# Table of effective electron mass and band gap for crystals of space group Pm-3m

Here we list effective electron mass and band gap for 13 crystals of space group Pm-3m. The calculations used r2SCAN and were run in VASP. Before these calculations, all structures had been relaxed with PBEsol. Note on mean atomic mass: it is derived from the formula alone.

| crystal | electron mass (mₑ) | band gap (eV) | mean atomic mass (u) |
|---|---|---|---|
| CaPb3Se4 | 0.14 | 0.58 | 122.20 |
| Ca3PbSe4 | 0.15 | 1.29 | 80.41 |
| Ba3MgS4 | 0.23 | 1.34 | 70.57 |
| Ca4S3O | 0.43 | 2.65 | 34.06 |
| Mg3NCl3 | 0.27 | 3.16 | 27.61 |
| Ca4SO3 | 0.50 | 3.36 | 30.05 |
| CsLi3Br4 | 0.40 | 3.73 | 59.17 |
| Cs3LiBr4 | 0.47 | 4.18 | 90.66 |
| K3NaI4 | 0.35 | 4.32 | 80.99 |
| KNa3I4 | 0.30 | 4.33 | 76.96 |
| Na4IF3 | 0.47 | 5.33 | 34.48 |
| Cs4ClF3 | 0.43 | 5.67 | 78.01 |
| Rb4ClF3 | 0.48 | 5.89 | 54.29 |

Crystals with a larger effective electron mass mostly have a larger band gap as well. There are exceptions. Ca4SO3 is an exception. Its effective electron mass is larger than that of Cs4ClF3 (0.50 mₑ against 0.43 mₑ). Yet its band gap is smaller: 3.36 eV against 5.67 eV.